Screening of point defects in crystals that contain tellurium: distance to the site's neighbours, density of states near the Fermi level and change in volume per atom

The table below lists the distance to the site's neighbours, density of states near the Fermi level and change in volume per atom of 12 point defects in crystals that contain tellurium, calculated with rVV10 in the unnamed code.

```
crystal    crystal structure                                             defect  mean distance to neighbours (Å)  DOS within 0.4 eV of the Fermi level (states/eV per atom)  change in volume (%)
NbTe2              CdI2 type                                           12.5% Bi                           2.9799                                                       0.70                 -0.86
Hf3Te2                I4/mmm                                            3.7% Ti                           3.0790                                                       0.65                 -0.56
TiTe2              CdI2 type                         Ta-doped, cell of 27 atoms                           2.8258                                                       0.59                  0.21
SiTe2              CdI2 type                                           11.1% Au                           2.8207                                                       0.49                 -0.33
Mo4Te5Se3                 Pm                         Bi-doped, cell of 24 atoms                           3.0756                                                       0.46                  4.71
NbWTeSe3                P3m1                                             25% Bi                           3.0849                                                       0.40                 -0.50
Pt5Te2Se8               P3m1                          I-doped, cell of 60 atoms                           2.7779                                                       0.38                  0.87
HgSnTeSe                  Pm  12.5% As, −1.6% biaxial strain in the (100) plane                           2.9641                                                       0.38                  0.31
MoTe2                 P2_1/m                                           6.25% As                           2.6220                                                       0.38                 -1.03
ZrPtTeS3                P3m1                                           8.33% As                           2.5567                                                       0.37                  0.40
HfTe2              CdI2 type                          I-doped, cell of 27 atoms                           3.0407                                                       0.32                  0.56
Ge2Sb2Te5              P-3m1                         Ru-doped, cell of 36 atoms                           2.7695                                                       0.27                 -2.19
```

The data do not indicate a systematic dependence of the density of states near the Fermi level on the change in volume per atom. The 4 crystals that contain selenium have a mean change in volume per atom of 1.35 %, compared with -0.47 % for the remaining ones. The largest change in volume per atom in the table belongs to Bi-doped Mo4Te5Se3, with 4.71 %. At the other end of the range lies Ru-doped Ge2Sb2Te5, with -2.19 %.